## Table of Poisson's ratio and elastic constant C12 for crystals that contain phosphorus

This table collects Poisson's ratio and elastic constant C12 for 9 crystals that contain phosphorus, all obtained from MACE-MPA-0 calculations in MACE 0.3.16.

| crystal | structure | Poisson's ratio | C12 (GPa) |
|---|---|---|---|
| NaSrIn3P4 | P-43m | 0.40 | 39.0 |
| AlGaTlP3 | P3m1 | 0.33 | 54.5 |
| In8Sb3As3P2 | P3m1 | 0.32 | 39.0 |
| AlIn3P3N | P3m1 | 0.31 | 62.9 |
| Al8SbP7 | R3m | 0.31 | 61.8 |
| Al3AsP2 | I-4m2 | 0.30 | 44.9 |
| Li2AuP | P6_3/mmc | 0.30 | 65.8 |
| PbSbPO6 | P312 | 0.29 | 110.1 |
| TaMnP2 | P-3m1 | 0.27 | 105.0 |

Sorting by elastic constant C12 shows a tendency: a higher elastic constant C12 is usually paired with a lower Poisson's ratio. The tendency does not hold for AlIn3P3N and Al3AsP2. Although AlIn3P3N has the higher elastic constant C12, 62.9 GPa against 44.9 GPa, its Poisson's ratio of 0.31 is higher than the 0.30 of Al3AsP2.

Calculations of this kind say nothing about whether each crystal can be made, and some of these crystals exist only on paper.